**Table of longitudinal speed of sound, effective electron mass and transverse speed of sound for crystals of space group Pm**

For 12 crystals of space group Pm, the table gives the longitudinal speed of sound, effective electron mass and transverse speed of sound as calculated with PBEsol in GPAW 26.7.0.

| crystal | longitudinal speed of sound (km/s) | electron mass (mₑ) | transverse speed of sound (km/s) |
|---|---|---|---|
| BaSrTe2O6 | 3.688 | 1.8 | 1.81 |
| ZnGeO2 | 3.269 | 0.4 | 1.85 |
| Si2GeSnO8 | 8.888 | 0.3 | 5.06 |
| Al8As5P3 | 6.421 | 0.3 | 3.59 |
| Al4SbAs2P | 5.760 | 0.3 | 3.22 |
| CdGeH2O4 | 6.132 | 0.3 | 3.24 |
| Ga2In2SeS3 | 3.686 | 0.2 | 2.19 |
| Al8SbAs7 | 5.580 | 0.1 | 3.10 |
| Zn4TeSe2S | 4.363 | 0.1 | 2.30 |
| MgZnCd2Se4 | 3.908 | 0.1 | 1.85 |
| Zn2Cd2Se3S | 4.037 | 0.1 | 1.99 |
| Cd4TeSe2S | 3.601 | 0.1 | 1.67 |

No crystal in the table exceeds the longitudinal speed of sound of Si2GeSnO8 (8.888 km/s), and none falls below that of ZnGeO2 (3.269 km/s). On the whole, the transverse speed of sound rises with the longitudinal speed of sound, though not in every case. The tendency does not hold for MgZnCd2Se4 and Ga2In2SeS3: the longitudinal speed of sound of MgZnCd2Se4 is higher (3.908 km/s against 3.686 km/s), but its transverse speed of sound, 1.85 km/s, is lower than that of Ga2In2SeS3, 2.19 km/s. Averaged over the 5 crystals that contain selenium, the longitudinal speed of sound is 3.919 km/s, against 5.677 km/s for the rest.